### Crystals that contain oxygen: elastic constant C13 and band gap

Here we have 10 crystals that contain oxygen, and the table gives their elastic constant C13 and band gap as we calculate them with PBE in SIESTA.

```
crystal            C13 (GPa)  band gap (eV)
ZnCuO2 (P4/mmm)        42.41          0.000
HfO2 (P4_2/nmc)        58.17          4.604
Cu2GeO4 (I-42m)        62.50          0.000
CuO (P4_2/mmc)        119.41          0.000
CdO (rock salt)       104.32          0.000
LiAgO (P4/mmm)         36.96          0.000
NaLaO2 (I4_1/amd)      63.53          3.164
ZnSnO2 (R3m)           40.48          0.000
CaZnO2 (P-6m2)         67.78          0.922
Na2MoSnO6 (R-3)        78.00          1.879
```

The elastic constant C13 runs from 36.96 GPa for LiAgO up to 119.41 GPa for CuO. Elastic constant C13 goes up and down with no clear relation to band gap in these crystals. If we split the table, the 3 crystals that contain zinc average 50.22 GPa in elastic constant C13, while the rest average 74.70 GPa.